**Layer spacing, energy above the bulk, band gap and ionisation energy of sheets that contain fluorine**

The table below gives layer spacing, energy above the bulk, band gap and ionisation energy for 6 sheets that contain fluorine, all calculated with rev-vdW-DF2 using VASP 6.6.1.

| crystal | form | layer spacing (Å) | energy above the bulk (J/m²) | band gap (eV) | ionisation energy (eV) |
|---|---|---|---|---|---|
| BaSnF4 | 2 layers | 11.0141 | 0.227 | 3.507 | 5.77 |
| PbIF | 2 layers | 9.1260 | 0.253 | 2.025 | 6.55 |
| TlF | 3 layers | 6.1644 | 0.232 | 3.098 | 5.83 |
| WO2F2 | 3 layers | 4.3840 | 0.283 | 2.410 | 8.97 |
| SrBiS2F | 2 layers | 13.9815 | 0.569 | 0.675 | 5.40 |
| SnF4 | 2 layers | 3.9849 | 0.371 | 3.519 | 10.89 |

- Of all entries, SnF4 has the highest ionisation energy, at 10.89 eV, and SrBiS2F has the lowest, at 5.40 eV.
- I see a general tendency for a higher ionisation energy to go with a smaller layer spacing.
- PbIF does not fit the trend. Compared with TlF, its ionisation energy is higher (6.55 eV against 5.83 eV), while its layer spacing is larger (9.1260 Å against 6.1644 Å).
- The ionisation energy hardly separates BaSnF4 (5.77 eV) from TlF (5.83 eV). The layer spacing does: 11.0141 Å against 6.1644 Å.